### Computed minimum direct gaps across crystals that contain oxygen

The values below are minimum direct gaps of 9 crystals that contain oxygen, computed with PBEsol as implemented in ABINIT 10.8.3. The crystal structures were relaxed beforehand with a different method, r2SCAN. The mean atomic mass is not a calculated result but follows from the formula.

```
crystal           structure  minimum direct gap (eV)  mean atomic mass (u)
CaO2                 I4/mmm                    3.005                 24.03
ZrTeH2O6                R-3                    3.226                 31.68
SrO2                 I4/mmm                    2.806                 39.87
HfTeH2O6                R-3                    3.029                 40.41
Y3NbO7                 Cmmm                    2.805                 42.87
BaSrZr2O6              Cmcm                    3.374                 50.34
BaO2                 I4/mmm                    2.055                 56.44
Ba2HfTiO6             Fm-3m                    2.420                 59.70
BaSnO3     cubic perovskite                    1.216                 60.81
```

In this table, the minimum direct gap tends to fall as the mean atomic mass rises. Compare BaSrZr2O6 and CaO2: the mean atomic mass is 50.34 u for BaSrZr2O6 and 24.03 u for CaO2, yet the minimum direct gap of BaSrZr2O6, 3.374 eV, is larger than that of CaO2, 3.005 eV. In mean atomic mass, Ba2HfTiO6 and BaSnO3 are close, at 59.70 u and 60.81 u, yet in minimum direct gap they are well apart, at 2.420 eV and 1.216 eV. Of all entries, BaSrZr2O6 has the largest minimum direct gap, 3.374 eV, and BaSnO3 the smallest, 1.216 eV. Replacing one element by the next in its group lowers the minimum direct gap at each step: CaO2 3.005 eV, SrO2 2.806 eV, BaO2 2.055 eV.